We calculated mean nearest-neighbour distance, effective hole mass and effective electron mass for 8 crystals of space group P3m1. The method was optB88-vdW, and the program was CP2K 2026.2.

```
crystal	mean nearest-neighbour distance (Å)	hole mass (mₑ)	electron mass (mₑ)
Zn3CdTe4	2.716	0.205	0.06
Zn3Cd3Se5S	2.524	0.225	0.07
MgZn3Te4	2.714	0.233	0.09
GeBi2Sb2Te7	3.102	0.099	0.13
ScGaN2	2.013	2.284	0.20
GaAlN2	1.918	0.616	0.23
ZnPbTe2	2.814	0.358	0.31
CuBiNF	2.066	2.384	0.75
```

The mean nearest-neighbour distance ranges from 1.918 Å for GaAlN2 to 3.102 Å for GeBi2Sb2Te7. Where the mean nearest-neighbour distance is larger, the effective hole mass is usually smaller. One exception involves ZnPbTe2 and Zn3Cd3Se5S. Of the two, ZnPbTe2 has the larger mean nearest-neighbour distance, 2.814 Å to 2.524 Å. Its effective hole mass, at 0.358 mₑ, is larger than the 0.225 mₑ of Zn3Cd3Se5S.